In the table I have put together the distance to the site's neighbours and change in volume per atom of 7 point defects in crystals that contain tin. I calculated every value myself in UPET at the PET-OMAD-S level.

```
crystal    crystal structure                      defect  mean distance to neighbours (Å)  change in volume (%)
CaSnPb2               P4/mmm                      25% Sr                            3.452                  1.35
HfSnSe2S2                 Cm                    12.5% Cl                            2.752                  0.94
Si2Ge5Sn                P3m1  Sb-doped, cell of 32 atoms                            2.635                  0.35
Cu3Sn               P6_3/mmc  Zn-doped, cell of 24 atoms                            2.624                 -2.60
GeSn3                   P2/m                    16.7% Ga                            2.593                 -5.73
GeSn             zinc blende                    12.5% Al                            2.496                 -2.61
SiGe6Sn                 P3m1  Al-doped, cell of 32 atoms                            2.437                 -1.46
```

When I compared the distance to the site's neighbours with the change in volume per atom, a larger distance to the site's neighbours was most of the time linked to a larger change in volume per atom. An example that breaks the pattern is GeSn3 with 16.7% Ga compared with Al-doped SiGe6Sn. Its distance to the site's neighbours (2.593 Å) is larger than that of Al-doped SiGe6Sn (2.437 Å), and still its change in volume per atom (-5.73 %) is smaller than the -1.46 % of Al-doped SiGe6Sn. Of all the crystals in the table, CaSnPb2 with 25% Sr has the largest distance to the site's neighbours (3.452 Å) and Al-doped SiGe6Sn the smallest (2.437 Å). The 4 crystals that contain germanium have a mean distance to the site's neighbours of 2.540 Å, while the others have a mean of 2.943 Å.